Listed are 12 point defects in crystals that contain scandium together with their maximum shift of a host atom and density of states near the Fermi level. The numbers come from calculations with PBE, run in the unnamed code.

```
crystal     crystal structure                                                                                                    defect  max. shift of a host atom (Å)  DOS within 0.4 eV of the Fermi level (states/eV per atom)
Sc5Ta5Ge6                  Pm                                                                Ge vacancy (site 1 of 6), cell of 31 atoms                          0.401                                                        0.7
YScCo4B4               P4/mmm                                                                        Y-on-Co antisite, cell of 40 atoms                          0.438                                                        0.5
Sc2Ta2GaAs               F222                                                                       Sc-on-Ga antisite, cell of 36 atoms                          0.091                                                        0.5
ScNbC2                   R-3m                                    Nb vacancy, −0.5% biaxial strain in the (0001) plane, cell of 27 atoms                          0.120                                                        0.4
ScTaFe3Pt3              P-4m2  Fe-on-Pt antisite (next to 4 Fe, 4 Pt and 4 Sc), −1% biaxial strain in the (001) plane, cell of 32 atoms                          0.043                                                        0.7
BaSc4Si3               P4/mmm                                                                Si vacancy (5-fold site), cell of 31 atoms                          0.183                                                        0.8
GdScSi2                  Amm2                                                                Si vacancy (site 2 of 2), cell of 27 atoms                          0.235                                                        0.7
Y3ScCu4                 Im-3m                                                                        Y-on-Cu antisite, cell of 32 atoms                          0.179                                                        0.9
ScNbInC                P6_3mc                                                                       Nb-on-In antisite, cell of 32 atoms                          0.050                                                        0.5
ScHf3Al12                P4mm                                                                Al vacancy (site 1 of 8), cell of 31 atoms                          0.106                                                        0.3
ScNbSi2                Pmc2_1                                                                         Si interstitial, cell of 33 atoms                          0.395                                                        0.4
ScZnSi                  P-6m2                                                                          B interstitial, cell of 37 atoms                          0.350                                                        0.5
```

There is no clear trend linking the density of states near the Fermi level to the maximum shift of a host atom in this set. At 0.438 Å, the Y-on-Co antisite in YScCo4B4 tops the table in maximum shift of a host atom, while the Fe-on-Pt antisite in ScTaFe3Pt3 sits at the bottom with 0.043 Å.